**Worked example: substitution energy, change in volume per atom, gap between filled and empty levels and distance to the site's neighbours of arsenic-doped crystals that contain nitrogen**

In this exercise we work with 7 arsenic-doped crystals that contain nitrogen, whose substitution energy, change in volume per atom, gap between filled and empty levels and distance to the site's neighbours were computed at the PBEsol level in Quantum ESPRESSO.

| crystal | crystal structure | defect | substitution energy (eV) | change in volume (%) | gap between filled and empty levels (eV) | mean distance to neighbours (Å) |
|---|---|---|---|---|---|---|
| YGa4InN6 | P3m1 | As-doped, cell of 36 atoms | 1.01 | 3.781 | 0.8 | 2.4173 |
| InN | wurtzite | As-doped, cell of 36 atoms | 1.17 | 3.459 | 0.0 | 2.4949 |
| Hf2SN2 | P6_3/mmc | As-doped, cell of 30 atoms | 2.87 | 1.050 | 0.0 | 2.9823 |
| BN | zinc blende | As-doped, cell of 54 atoms | 9.94 | 4.354 | 3.0 | 1.8274 |
| Li5GaTeN2 | P4/mmm | As-doped, cell of 36 atoms | 1.11 | -2.670 | 0.0 | 2.7764 |
| AlN | rock salt | As-doped, cell of 54 atoms | 8.41 | 4.271 | 3.0 | 2.2395 |
| Zr2SN2 | C2/m | As-doped, +2.4% biaxial strain in the (11-20) plane, cell of 35 atoms | 2.76 | 0.132 | 0.0 | 3.2107 |

Reading down the column, As-doped Zr2SN2 has the largest distance to the site's neighbours, 3.2107 Å, and As-doped BN the smallest, 1.8274 Å. If the rows are compared pairwise, the one with the larger gap between filled and empty levels usually has the smaller distance to the site's neighbours. Defect energies are given for neutral defects, with atoms exchanged with the pure elements.